The following table reports calculated values of the effective electron mass and minimum direct gap for 9 crystals of three elements, obtained at the r2SCAN+rVV10 level in VASP. The crystal structures used here had previously been relaxed with PBEsol. The column of mean atomic masses derives from the formulas and not from the calculations.

| crystal | structure | mean atomic mass (u) | electron mass (mₑ) | minimum direct gap (eV) |
|---|---|---|---|---|
| Rb3Ca2Cl7 | I4/mmm | 49 | 0.5 | 5.8 |
| ZrSi3O8 | C2 | 25 | 0.6 | 5.7 |
| ZrSO | P2_13 | 46 | 1.0 | 3.5 |
| ScInO3 | P6_3/mmc | 42 | 0.3 | 2.9 |
| Tl2IBr | P4/mmm | 154 | 0.3 | 1.8 |
| HfGeO4 | P-4m2 | 53 | 0.3 | 1.7 |
| CdGeP2 | I-42d | 62 | 0.1 | 1.3 |
| Zr3HfS8 | P-43m | 59 | 0.4 | 1.3 |
| SnSO | P2_13 | 56 | 0.1 | 0.7 |

- Taken together, the entries show the minimum direct gap growing with the effective electron mass in most cases, so that a larger effective electron mass mostly goes with a larger minimum direct gap.
- One pair that goes against it is ZrSO and Rb3Ca2Cl7. Although ZrSO has the larger effective electron mass, 1.0 mₑ compared with 0.5 mₑ, its minimum direct gap of 3.5 eV is smaller than the 5.8 eV of Rb3Ca2Cl7.
- A similar exception appears for Zr3HfS8 and ScInO3. Here Zr3HfS8 shows the larger effective electron mass (0.4 mₑ versus 0.3 mₑ), and yet the minimum direct gap of Zr3HfS8, 1.3 eV, is smaller than the 2.9 eV obtained for ScInO3.
- Averaged over the 3 crystals that contain zirconium, the effective electron mass is 0.7 mₑ, while the other crystals average 0.3 mₑ.